# Crystals that contain titanium: density, formation energy and volume per atom

Listed below are the density, formation energy and volume per atom of 9 crystals that contain titanium. The numbers come from calculations with PBE as the method and VASP as the code.

| crystal | structure | density (g/cm³) | formation energy (eV/atom) | volume per atom (Å³) |
|---|---|---|---|---|
| MgTiCu2O4 | P-6m2 | 4.71 | -1.6491 | 11.612 |
| TiTa2NbO8 | Cmm2 | 7.46 | -2.7294 | 11.702 |
| Ti3Al8 | C2/m | 3.38 | -0.3489 | 16.063 |
| ZrTi3Al3Ga | Pm | 4.73 | -0.4148 | 16.901 |
| TiZnPd2 | P4/mmm | 8.86 | -0.5422 | 15.272 |
| Hf2TiMoSi4 | Pm | 8.01 | -0.6128 | 15.882 |
| HfTiO4 | Pc | 7.29 | -3.2937 | 11.021 |
| Hf2Ti2CN3 | Pmm2 | 9.64 | -1.5471 | 10.913 |
| Ti3PtSi4 | P2_1/m | 6.24 | -0.6230 | 15.001 |

In most pairs of crystals, the one with the larger volume per atom also has the higher formation energy. The volume per atom of TiTa2NbO8 is larger than that of Hf2Ti2CN3, 11.702 Å³ compared with 10.913 Å³, and still its formation energy is lower: -2.7294 eV/atom for TiTa2NbO8, -1.5471 eV/atom for Hf2Ti2CN3. HfTiO4 and Hf2Ti2CN3 sit almost level in volume per atom (11.021 Å³ and 10.913 Å³), while their formation energy values, -3.2937 eV/atom and -1.5471 eV/atom, are well apart. Splitting the table into the 3 crystals that contain oxygen and the rest gives mean volume per atom values of 11.445 Å³ and 15.005 Å³. The largest volume per atom in this set belongs to ZrTi3Al3Ga (16.901 Å³) and the smallest to Hf2Ti2CN3 (10.913 Å³). Measured volumes are usually slightly smaller than those from PBE, and measured densities correspondingly slightly higher.